In the table I have put together the volume per atom, formation energy and minimum direct gap of 8 crystals of four elements. I calculated every value myself in VASP at the LDA level.

```
crystal              volume per atom (Å³)  formation energy (eV/atom)  minimum direct gap (eV)
Al2Ga4Sb3P3 (Pmm2)                  23.72                       -0.23                      0.2
NbGaPb2O6 (Amm2)                    12.34                       -2.22                      1.8
SrCaSn2O6 (P4/mmm)                  12.87                       -2.53                      1.9
BaSrTi2O6 (P4mm)                    11.91                       -3.57                      2.0
YScIn2N4 (P2/m)                     12.36                       -1.09                      2.1
ZrHf2Pb3O9 (P4/mmm)                 13.68                       -2.85                      2.4
Sr2ZrTiO6 (Amm2)                    12.82                       -3.61                      2.9
Li2TaNbO6 (C2/m)                    11.41                       -2.94                      3.7
```

The formation energy and the minimum direct gap mostly move in opposite directions: when the formation energy is higher, the minimum direct gap is usually smaller. I noticed at least one case that does not fit. With -1.09 eV/atom, the formation energy of YScIn2N4 is higher than the -2.53 eV/atom of SrCaSn2O6, but the minimum direct gap of YScIn2N4 is larger, at 2.1 eV against 1.9 eV.